Listed here are 18 crystals of space group P2/m together with their volume per atom, shear modulus and bulk modulus. The calculations used PET-OMat-S as implemented in UPET 0.3.1.

```
crystal,volume per atom (Å³),shear modulus (GPa),bulk modulus (GPa)
Ti2CoRuSi8,15.2,63.37,128
TaNbC,14.1,99.35,222
HfTiNbWN4,10.7,112.80,293
Zr3HfCu2,19.2,43.91,105
Co2CuAg,12.9,55.45,146
Cd2Au3Pd2Si3,18.0,19.77,104
LuScBiP,23.9,23.11,72
HfTiCr2N4,9.7,149.37,250
TiTa3O8,11.7,101.89,221
MnFe2CoPt2,13.5,59.01,188
CrMoC2S2,13.4,81.63,126
AgAu3Sn4,24.0,18.86,69
Pb6TeSe2S3,29.5,23.38,47
LiV2AgO4,12.5,24.65,121
Co4NiCu2Ir,11.7,83.66,188
MgReS4,17.9,42.97,87
ZrHfTi2N4,10.8,141.95,250
NbRuN2,10.4,90.50,258
```

The volume per atom is largest for Pb6TeSe2S3 and smallest for HfTiCr2N4, at 29.5 Å³ and 9.7 Å³ respectively. Crystals with a larger volume per atom mostly have a lower bulk modulus. TaNbC and LiV2AgO4 go against this: TaNbC has the larger volume per atom of the two (14.1 Å³ against 12.5 Å³), yet its bulk modulus is higher, 222 GPa against 121 GPa. The tendency also fails for HfTiNbWN4 and HfTiCr2N4. Although HfTiNbWN4 has the larger volume per atom of the two (10.7 Å³ versus 9.7 Å³), its bulk modulus is higher: 293 GPa against 250 GPa. Averaged over the 4 crystals that contain nitrogen, the volume per atom is 10.4 Å³. The remaining crystals average 17.0 Å³.